Density and lattice parameter b for a set of crystals of space group Fmm2 that contain carbon

This table lists the density and lattice parameter b of 6 crystals of space group Fmm2 that contain carbon, which I calculated with PBEsol in Quantum ESPRESSO.

```
crystal     density (g/cm³)   b (Å)
Si2Ge3Pb2C              6.5  8.1260
W8SiCN6                15.4  5.8114
Si3C                    2.6  8.9378
Si2SnC                  4.2  8.9330
Si2GePb2C3              7.3  7.3777
Ta4C3N                 14.5  5.9998
```

Of all the crystals here, W8SiCN6 has the highest density (15.4 g/cm³) and Si3C the lowest density (2.6 g/cm³). Ordering the rows by rising density orders them by falling lattice parameter b, with no exception.